Computed longitudinal speed of sound, transverse speed of sound, density and elastic constant C11 for crystals of space group P3m1

The table below holds the longitudinal speed of sound, transverse speed of sound, density and elastic constant C11 of 7 crystals of space group P3m1. All values were calculated with PET-MAD-S 1.6 in UPET 0.3.1.

| crystal | longitudinal speed of sound (km/s) | transverse speed of sound (km/s) | density (g/cm³) | C11 (GPa) |
|---|---|---|---|---|
| Al3Ga3AsN5 | 7.40 | 4.083 | 4.862 | 255.62 |
| Nb4As3C | 6.31 | 3.624 | 7.905 | 271.64 |
| Mg2PCl | 6.08 | 3.092 | 2.223 | 98.01 |
| Ga5InSb4As2 | 4.12 | 2.367 | 5.474 | 97.07 |
| Ga3In2BSb6 | 3.87 | 2.169 | 5.630 | 83.13 |
| Cd4HgTe5 | 3.04 | 1.489 | 6.059 | 57.60 |
| SiSn2Pb5 | 2.74 | 1.378 | 7.273 | 55.60 |

No crystal in the table exceeds the transverse speed of sound of Al3Ga3AsN5 (4.083 km/s), and none falls below that of SiSn2Pb5 (1.378 km/s). Without exception, the sequence by longitudinal speed of sound is also the sequence by transverse speed of sound. For the 3 crystals that contain arsenic, the transverse speed of sound averages 3.358 km/s. The remaining crystals average 2.032 km/s.